Here I report calculated onset of strong absorption and extinction coefficient at 589 nm for 6 crystals that contain sulfur. All values come from r2SCAN (shifted to the HSE03 gap) calculations carried out in VASP 6.6.1.

| crystal | onset of absorption above 10 per μm (eV) | extinction coefficient at 589 nm |
|---|---|---|
| CaAg2S2 (P-3m1) | 3.454 | 0.2 |
| GaInS3 (Cc) | 3.720 | 0.0 |
| Ga3InS6 (P1) | 3.832 | 0.0 |
| In2S3 (Cc) | 3.497 | 0.0 |
| GaIn3S6 (P1) | 3.603 | 0.0 |
| Ga2S3 (Cc) | 4.028 | 0.0 |

In terms of onset of strong absorption, Ga2S3 (4.028 eV) and CaAg2S2 (3.454 eV) mark the two ends of the set. Across the table, the extinction coefficient at 589 nm and the onset of strong absorption broadly move in opposite directions.